The table below lists the mean nearest-neighbour distance and minimum direct gap of 13 sheets that contain sulfur, as calculated with PBE+D3(BJ) in VASP.

<table>
<tr><th>crystal</th><th>form</th><th>mean nearest-neighbour distance (Å)</th><th>minimum direct gap (eV)</th></tr>
<tr><td>BeSnS2</td><td>3 layers</td><td>2.2074</td><td>2.26</td></tr>
<tr><td>As2S3</td><td>2 layers</td><td>2.2849</td><td>2.03</td></tr>
<tr><td>YInSe2S</td><td>single layer</td><td>2.7041</td><td>2.02</td></tr>
<tr><td>W2Mo2Se3S5</td><td>single layer</td><td>2.4340</td><td>1.71</td></tr>
<tr><td>W2Mo2Te3S5</td><td>single layer</td><td>2.4766</td><td>1.56</td></tr>
<tr><td>PtS2</td><td>turned 180°, S over a deeper S</td><td>2.3882</td><td>1.41</td></tr>
<tr><td>GaInS2</td><td>parallel, S over a deeper S</td><td>2.4457</td><td>1.39</td></tr>
<tr><td>WSeS</td><td>parallel, S over W</td><td>2.4543</td><td>1.27</td></tr>
<tr><td>In6Te3Se2S</td><td>single layer</td><td>2.7238</td><td>1.26</td></tr>
<tr><td>MoTeS</td><td>3 layers</td><td>2.5017</td><td>1.06</td></tr>
<tr><td>HfPtSe2S2</td><td>single layer</td><td>2.4754</td><td>0.93</td></tr>
<tr><td>Cu2TeSe2S2</td><td>single layer</td><td>2.3689</td><td>0.27</td></tr>
<tr><td>Ta2S5</td><td>2 layers</td><td>2.4032</td><td>0.18</td></tr>
</table>

There is no obvious connection here between minimum direct gap and mean nearest-neighbour distance. No crystal in the table exceeds BeSnS2 in minimum direct gap, which reaches 2.26 eV there, and none falls below Ta2S5, at 0.18 eV.